## Table of elastic constant C11, minimum optical phonon frequency and mean nearest-neighbour distance, crystals with the antifluorite structure

Below, 11 crystals with the antifluorite structure with their elastic constant C11, minimum optical phonon frequency and mean nearest-neighbour distance, each value calculated at the PBEsol level in Quantum ESPRESSO.

```
crystal	C11 (GPa)	min. optical phonon at Γ (cm⁻¹)	mean nearest-neighbour distance (Å)
Mg2C	284.64	374.11	2.3472
Li2Se	68.92	286.26	2.5750
Al2Ru	192.39	263.72	2.5164
Al2Ir	200.41	246.07	2.5312
Na2O	107.38	239.19	2.3880
V2Ni	206.60	228.82	2.3865
Na2Se	45.75	157.50	2.9361
K2Se	31.42	121.16	3.2844
In2Sn	50.46	93.53	3.0564
Rb2Se	26.74	77.76	3.4417
Hg2Ge	63.89	65.72	2.8486
```

The elastic constant C11 of Mg2C is the highest in the set (284.64 GPa), and that of Rb2Se is the lowest (26.74 GPa). There is an inverse tendency between mean nearest-neighbour distance and elastic constant C11. Where the mean nearest-neighbour distance is larger, the elastic constant C11 is mostly lower.

The tendency breaks for Al2Ir and Na2O. Although the mean nearest-neighbour distance of Al2Ir (2.5312 Å) is larger than that of Na2O (2.3880 Å), the elastic constant C11 of Al2Ir (200.41 GPa) is higher than that of Na2O (107.38 GPa). Mean elastic constant C11: 43.21 GPa for the 4 crystals that contain selenium, 157.97 GPa for the remaining ones.